Density of states near the Fermi level and mean nearest-neighbour distance across sheets that contain selenium

For 12 sheets that contain selenium, the density of states near the Fermi level and mean nearest-neighbour distance were computed at the PBE+D3(BJ) level with the unnamed code. The table gives the results.

```
crystal             form  DOS within 0.2 eV of the Fermi level (states/eV per atom)  mean nearest-neighbour distance (Å)
GeSeS           4 layers                                                        0.1                                 2.47
TiSeS           3 layers                                                        0.2                                 2.45
Ti4TeSe3S4  single layer                                                        0.3                                 2.47
Pt3Te2Se4       2 layers                                                        0.3                                 2.58
Mo4Te6SeS   single layer                                                        0.3                                 2.62
MoTeSe          3 layers                                                        0.3                                 2.60
Ta3VSe8         2 layers                                                        0.4                                 2.52
NbW2Se3S3   single layer                                                        0.4                                 2.45
ReMoSe4     single layer                                                        0.4                                 2.52
VSe2        single layer                                                        0.5                                 2.48
TaSe2           5 layers                                                        0.8                                 2.60
Ni2TeSe         2 layers                                                        1.1                                 2.40
```

No crystal in the table exceeds the mean nearest-neighbour distance of Mo4Te6SeS, and none falls below that of Ni2TeSe. Sorting the crystals by mean nearest-neighbour distance gives no recognizable pattern in the density of states near the Fermi level.